### Survey of maximum shift of a host atom and defect formation energy in aluminium interstitials

We ran PET-OMat-S calculations in UPET for 14 aluminium interstitials. The table gives the resulting maximum shift of a host atom and defect formation energy for each of them.

```
crystal     crystal structure                             defect  max. shift of a host atom (Å)  defect formation energy (eV)
GaAlN2                     Cm  Al interstitial, cell of 37 atoms                            1.1                         6.387
AlGaO3                    R-3  Al interstitial, cell of 41 atoms                            0.7                         4.048
ScAl3C3              P6_3/mmc  Al interstitial, cell of 43 atoms                            0.4                         3.717
GaAlP2                 Pmn2_1  Al interstitial, cell of 33 atoms                            0.1                         3.303
AlGa3P4                  Amm2  Al interstitial, cell of 33 atoms                            2.3                         2.734
AlGa2As3                P-4m2  Al interstitial, cell of 25 atoms                            1.8                         2.604
Al                   P6_3/mmc  Al interstitial, cell of 49 atoms                            1.2                         2.576
AlIn5N6                  P3m1  Al interstitial, cell of 37 atoms                            0.6                         2.150
Al3Sb2As                 P3m1  Al interstitial, cell of 37 atoms                            0.1                         2.008
Al2Au            antifluorite  Al interstitial, cell of 25 atoms                            0.1                         1.846
Al6GaSb7                I-4m2  Al interstitial, cell of 29 atoms                            0.1                         1.763
Al5BiSb4                I-4m2  Al interstitial, cell of 51 atoms                            0.1                         1.639
AlGaAg2Te4                I-4  Al interstitial, cell of 33 atoms                            2.4                         1.414
AlGaS3                     Cm  Al interstitial, cell of 31 atoms                            2.1                         0.719
```

There is no clear link between the maximum shift of a host atom and the defect formation energy in these results. The highest defect formation energy belongs to the Al interstitial in GaAlN2 and the lowest defect formation energy to the Al interstitial in AlGaS3, with 6.387 eV and 0.719 eV respectively. Each defect is neutral, and any atom added or removed is exchanged with its pure element.